Crystals that contain aluminium: Poisson's ratio, bulk modulus and mean nearest-neighbour distance

Using the unnamed code at the PBEsol level, we obtained the Poisson's ratio, bulk modulus and mean nearest-neighbour distance of 14 crystals that contain aluminium, as listed below.

<table>
<tr><th>crystal</th><th>Poisson's ratio</th><th>bulk modulus (GPa)</th><th>mean nearest-neighbour distance (Å)</th></tr>
<tr><td>AlGaIn2S6 (R3)</td><td>0.34</td><td>89</td><td>2.45</td></tr>
<tr><td>Al2PN (P3m1)</td><td>0.29</td><td>117</td><td>2.02</td></tr>
<tr><td>YAlN2 (P3m1)</td><td>0.37</td><td>138</td><td>1.98</td></tr>
<tr><td>AlCdNO (Pmc2_1)</td><td>0.34</td><td>148</td><td>1.92</td></tr>
<tr><td>TaAlCuAg (P4mm)</td><td>0.30</td><td>156</td><td>2.63</td></tr>
<tr><td>Ti2Al2Cu2PdPt (P-4m2)</td><td>0.38</td><td>170</td><td>2.63</td></tr>
<tr><td>Nb3AlCu2 (P4/mmm)</td><td>0.32</td><td>172</td><td>2.74</td></tr>
<tr><td>TaAlNiCu (P4mm)</td><td>0.33</td><td>182</td><td>2.52</td></tr>
<tr><td>TiAlNiRh (P4mm)</td><td>0.35</td><td>188</td><td>2.55</td></tr>
<tr><td>TaAlO4 (C2/m)</td><td>0.31</td><td>193</td><td>1.87</td></tr>
<tr><td>Sc3AlGaN5 (Cm)</td><td>0.23</td><td>214</td><td>2.12</td></tr>
<tr><td>Al4RhRu3 (Im-3m)</td><td>0.28</td><td>218</td><td>2.58</td></tr>
<tr><td>AlGaRu2 (P4/mmm)</td><td>0.29</td><td>225</td><td>2.58</td></tr>
<tr><td>AlRu2Si (P4/mmm)</td><td>0.28</td><td>249</td><td>2.52</td></tr>
</table>

In the present data, bulk modulus and mean nearest-neighbour distance vary largely independently of each other. Among the crystals listed, the largest mean nearest-neighbour distance is found for Nb3AlCu2, at 2.74 Å, while TaAlO4 has the smallest, at 1.87 Å.